## Crystals that contain oxygen: band gaps

What follows are calculated band gaps for 10 crystals that contain oxygen. I did the calculations in VASP at the G0W0@PBEsol level. The structures themselves come from an earlier relaxation with r2SCAN. Keep in mind that the mean atomic mass is not a computed result. It is fixed by the composition.

| crystal | band gap (eV) | mean atomic mass (u) |
|---|---|---|
| CaMgC2O6 (R-3) | 8.34 | 18.44 |
| Li2O (antifluorite) | 7.37 | 9.96 |
| KNO3 (R3m) | 7.05 | 20.22 |
| ScAlO3 (R-3c) | 6.42 | 23.99 |
| SrHfAl2O6 (R32) | 5.49 | 41.61 |
| NaNbO3 (Amm2) | 3.66 | 32.78 |
| HfGeSn2O8 (Cmm2) | 3.53 | 51.38 |
| ScNbO4 (P-4m2) | 3.17 | 33.64 |
| K2TaNbO6 (Amm2) | 3.10 | 44.80 |
| BaTiSO2 (P4/mmm) | 1.70 | 49.85 |

As far as I can see, mean atomic mass tends to drop as band gap rises in this set. An exception I noticed is HfGeSn2O8: its band gap of 3.53 eV is above the 3.10 eV of K2TaNbO6, but its mean atomic mass, 51.38 u, is higher than the 44.80 u I get for K2TaNbO6.

Of all the crystals here, CaMgC2O6 has the largest band gap, 8.34 eV, and BaTiSO2 the smallest band gap, 1.70 eV. Split by whether they contain niobium, the crystals give mean band gaps of 3.31 eV (those 3) and 5.70 eV (the rest).